### Calculated effective hole mass and formation energy for crystals that contain arsenic

Below you'll find effective hole mass and formation energy for 10 crystals that contain arsenic. These are calculated values (PBEsol, run in Quantum ESPRESSO).

```
crystal,hole mass (mₑ),formation energy (eV/atom)
AuAsP2Se7 (C2),0.8,0.08
AlB2AsP2 (I-4m2),0.3,-0.18
Al2In2BAs5 (Cm),0.1,-0.14
Ga8As5P3 (Amm2),0.1,-0.34
Sr2Ca2As2O (I4/mmm),0.4,-1.60
Al3In2As4P (Imm2),0.2,-0.34
Mg3ZnSi4As8 (P1),0.2,-0.24
Al5In2As7 (I-4m2),0.2,-0.36
AlIn3As2P2 (Fmm2),0.1,-0.27
B8Sb4AsP3 (I-4m2),0.2,0.13
```

The formation energy ranges from -1.60 eV/atom for Sr2Ca2As2O up to 0.13 eV/atom for B8Sb4AsP3. As far as this table goes, the formation energy doesn't follow the effective hole mass in any consistent way. The 6 crystals that contain phosphorus have a mean formation energy of -0.15 eV/atom. The rest come to -0.58 eV/atom.